Listed below are the heat capacity at 300 K, lattice thermal conductivity at 300 K and linear thermal expansion coefficient at 300 K of 14 crystals of space group P-3m1, as calculated with PET-OMAD-S in UPET.

| crystal | isobaric heat capacity at 300 K (J/(K·mol of atoms)) | lattice thermal conductivity at 300 K (W/(m K)) | linear thermal expansion at 300 K (×10⁻⁶/K) |
|---|---|---|---|
| Cs2PtC2 | 21.8 | 4.27 | 25.68 |
| K2PtC2 | 21.4 | 6.22 | 23.29 |
| Rb2PtC2 | 21.5 | 5.72 | 21.77 |
| SrMg2Sb2 | 24.3 | 5.57 | 16.60 |
| CaMg2Sb2 | 24.1 | 4.45 | 16.16 |
| SrZn2As2 | 24.5 | 4.50 | 15.83 |
| CaZn2As2 | 24.3 | 4.04 | 15.83 |
| CaCd2As2 | 24.6 | 2.30 | 15.46 |
| SrMg2As2 | 23.9 | 6.42 | 15.43 |
| Y2O3 | 20.7 | 4.82 | 12.01 |
| CaZn2P2 | 23.2 | 5.67 | 11.55 |
| SrZn2N2 | 21.7 | 8.65 | 10.10 |
| Sc2GaN3 | 19.6 | 10.20 | 9.97 |
| Sc2InN3 | 20.1 | 10.97 | 8.91 |

The lattice thermal conductivity at 300 K is highest for Sc2InN3 (10.97 W/(m K)) and lowest for CaCd2As2 (2.30 W/(m K)). Across the table, a higher heat capacity at 300 K mostly coincides with a lower lattice thermal conductivity at 300 K. The tendency does not hold for SrMg2As2 and Y2O3. With a heat capacity at 300 K of 23.9 J/(K·mol of atoms), SrMg2As2 exceeds Y2O3 (20.7 J/(K·mol of atoms)), but its lattice thermal conductivity at 300 K, 6.42 W/(m K), is higher than that of Y2O3, 4.82 W/(m K). A similar heat capacity at 300 K does not imply a similar lattice thermal conductivity at 300 K, as shown by Cs2PtC2 (21.8 J/(K·mol of atoms), 4.27 W/(m K)) and SrZn2N2 (21.7 J/(K·mol of atoms), 8.65 W/(m K)).